## Crystals that contain hafnium: densities of states near the Fermi level

Below are densities of states near the Fermi level of 9 crystals that contain hafnium. None of the values is measured. They were computed in VASP with r2SCAN. The geometries are PBEsol-relaxed. The mean atomic mass column needs no calculation. The formula alone fixes it.

| crystal | structure | DOS within 0.2 eV of the Fermi level (states/eV per atom) | mean atomic mass (u) |
|---|---|---|---|
| HfVO4 | P4/mmm | 0.117 | 48.9 |
| Sr2HfNbO6 | P4/mmm | 0.235 | 54.3 |
| HfTiN2 | P-3m1 | 0.351 | 63.6 |
| HfCdBi2 | R-3m | 0.363 | 177.2 |
| Hf2Ti2MoN5 | I4mm | 0.403 | 61.9 |
| HfCo2Si2 | I4/mmm | 0.422 | 70.5 |
| HfAl | Cmcm | 0.517 | 102.7 |
| Hf3Ge2 | P4/mbm | 0.602 | 136.1 |
| HfTaO4 | P-4m2 | 0.691 | 70.6 |

The density of states near the Fermi level spans from 0.117 states/eV per atom for HfVO4 to 0.691 states/eV per atom for HfTaO4. The trend is positive. A higher mean atomic mass usually comes with a higher density of states near the Fermi level. HfCdBi2 goes against this trend. Its mean atomic mass is higher than that of HfTaO4, 177.2 u against 70.6 u. Yet its density of states near the Fermi level is lower, 0.363 states/eV per atom against 0.691 states/eV per atom.